For 14 films that contain germanium, the following table gives the electron affinity, minimum direct gap and ionisation energy as calculated with HSE06@PBE in GPAW. For the geometry, we relied on structures that had already been relaxed with r2SCAN.

| crystal | crystal structure | film | electron affinity (eV) | minimum direct gap (eV) | ionisation energy (eV) |
|---|---|---|---|---|---|
| MgGeP2(110) | I-42d | 4.1 Å | 3.999 | 2.2 | 6.083 |
| GeSnN2(010) | Ima2 | 3.8 Å | 3.602 | 2.0 | 5.415 |
| SiGeO4(001) | P2/c | 7.0 Å | 3.729 | 4.8 | 8.528 |
| GeSiC2(100) | P-4m2 | 7.9 Å, H-capped | 2.257 | 3.2 | 5.302 |
| Al2Ge2O7(001) | C2/c | 13.7 Å | 3.803 | 5.4 | 9.188 |
| GeSnSeS(11-20) | R3m | 6.0 Å | 4.013 | 1.7 | 5.324 |
| GeSn2Te2Se(11-20) | P3m1 | 4.3 Å | 3.673 | 1.6 | 5.034 |
| SiGe3(010) | Imm2 | 13.1 Å, H-capped | 3.483 | 1.0 | 4.524 |
| Si3Ge(11-20) | R3m | 15.5 Å, H-capped | 3.419 | 1.4 | 4.856 |
| GeO2(101) | rutile | 4.8 Å | 4.187 | 5.3 | 9.458 |
| Si3Ge2(001) | C2/m | 5.4 Å, H-capped | 2.749 | 3.0 | 5.712 |
| SiGe(11-20) | wurtzite | 9.9 Å, H-capped | 2.984 | 2.5 | 4.916 |
| MgGeN2(11-20) | R3m | 9.6 Å | 3.829 | 1.9 | 5.761 |
| GeSnO4(010) | Cmmm | 6.6 Å | 6.070 | 3.0 | 9.043 |

The electron affinity and the ionisation energy mostly go up together in this table: a larger electron affinity usually comes with a higher ionisation energy. Not every crystal fits, though. GeSnSeS(11-20) has a larger electron affinity than SiGeO4(001) (4.013 eV against 3.729 eV), yet a lower ionisation energy (5.324 eV against 8.528 eV).